We calculated volume per atom, formation energy and density for 12 crystals that contain germanium with r2SCAN, using VASP, and put the results in the table below. The mean atomic mass is fixed by the formula alone and isn't an output of the calculations.

| crystal | volume per atom (Å³) | formation energy (eV/atom) | density (g/cm³) | mean atomic mass (u) |
|---|---|---|---|---|
| ScGe3H3O6 (R3m) | 14.11 | -1.46 | 3.3 | 28 |
| MgGe2O5 (P-1) | 10.13 | -2.16 | 5.1 | 31 |
| TiGe2O6 (C2) | 15.08 | -2.23 | 3.5 | 32 |
| HfSi2Ge4SnO16 (Cm) | 9.65 | -2.30 | 6.4 | 37 |
| Zr2HfGeO8 (C222) | 13.22 | -3.25 | 5.9 | 47 |
| Zn2Cu4SiGeSe8 (Amm2) | 21.46 | -0.46 | 5.4 | 70 |
| Ni2Ru2SiGe3 (Pm) | 13.86 | -0.33 | 8.5 | 71 |
| ZnCu2GeSe4 (I-4) | 21.79 | -0.44 | 5.5 | 73 |
| GeSn3Se4 (I4/mmm) | 26.00 | -0.32 | 5.9 | 93 |
| Ge3Sn2Pb4C3 (P3m1) | 23.73 | 0.83 | 7.7 | 110 |
| Hf3Ge2PbC2 (Cmm2) | 21.77 | 0.09 | 8.7 | 114 |
| GePb3C2 (Cm) | 22.68 | 1.13 | 8.8 | 120 |

The range of volume per atom runs from 9.65 Å³ for HfSi2Ge4SnO16 up to 26.00 Å³ for GeSn3Se4. Roughly speaking, crystals with a larger volume per atom tend to have a higher formation energy too.

It doesn't hold for TiGe2O6 compared with Ni2Ru2SiGe3. Its volume per atom is larger (15.08 Å³ against 13.86 Å³), yet its formation energy, at -2.23 eV/atom, is lower than that of Ni2Ru2SiGe3, at -0.33 eV/atom. The 5 crystals that contain oxygen have a mean volume per atom of 12.44 Å³, the rest 21.61 Å³.